Results for crystals of space group Im-3m that contain gold: density, lattice parameter a and formation energy

For 7 crystals of space group Im-3m that contain gold, the table gives the density, lattice parameter a and formation energy. These are calculated values, obtained with MACE-MPA-0 in MACE 0.3.16. Unlike the other columns, the mean atomic mass is taken from the formula rather than calculated.

```
crystal    mean atomic mass (u)  density (g/cm³)   a (Å)  formation energy (eV/atom)
Al12Ag3Au                 52.77              5.3   8.094                     -0.0026
Al12AgAu3                 63.91              6.5   8.057                     -0.0880
Ca3Au8                   154.18             11.0  10.086                     -0.4916
NbAu7                    183.96             16.6   6.647                      0.1404
FeAu7                    179.33             16.8   6.573                      0.1380
Au7Mo                    184.34             16.9   6.623                      0.2795
TaAu7                    194.97             17.8   6.629                      0.1868
```

The formation energy and the mean atomic mass tend to move in the same direction here, so crystals with a higher formation energy generally have a higher mean atomic mass. One exception is Al12Ag3Au, with a formation energy of -0.0026 eV/atom and a mean atomic mass of 52.77 u, compared with Ca3Au8, with a formation energy of -0.4916 eV/atom and a mean atomic mass of 154.18 u. Its formation energy is higher, but its mean atomic mass is lower. In this table, Au7Mo has the highest formation energy, at 0.2795 eV/atom, and Ca3Au8 the lowest, at -0.4916 eV/atom.